We calculated the band gaps of 16 crystals of three elements with PBE0 in VASP. The results are collected in the table below. Before these calculations, the structures had been relaxed with PBE, which is a different method. The column with the mean atomic mass was not calculated. It is obtained from the formula of each crystal.

| crystal | band gap (eV) | mean atomic mass (u) |
|---|---|---|
| Sn2SbBr (R-3m) | 0.64 | 109.8 |
| GaInSb2 (P-4m2) | 0.71 | 107.0 |
| PbBrF (P4/nmm) | 4.36 | 102.0 |
| Y2MgSe4 (spinel) | 2.92 | 74.0 |
| Ga2AsP (P-4m2) | 2.37 | 61.3 |
| HfSnO4 (P-42_1m) | 4.80 | 60.2 |
| ScAgS2 (R3m) | 2.98 | 54.2 |
| InCuO2 (P6_3/mmc) | 2.26 | 52.6 |
| HfTiO4 (I4_1md) | 4.57 | 48.4 |
| HfSiO4 (C2) | 6.96 | 45.1 |
| CsNbF6 (R-3) | 8.22 | 42.5 |
| SnSiO4 (I4_1md) | 4.69 | 35.1 |
| ScGaO3 (R3c) | 6.03 | 32.5 |
| Zn2P2O7 (C2/m) | 6.34 | 27.7 |
| TiSiO4 (Pnc2) | 4.63 | 23.3 |
| AlBN2 (P3m1) | 6.26 | 16.5 |

The table shows a tendency for the band gap to decrease as the mean atomic mass increases. Some crystals do not fit this tendency. Compare HfSiO4 and TiSiO4. HfSiO4 has the higher mean atomic mass, 45.1 u against 23.3 u. Its band gap, however, is larger: 6.96 eV against 4.63 eV.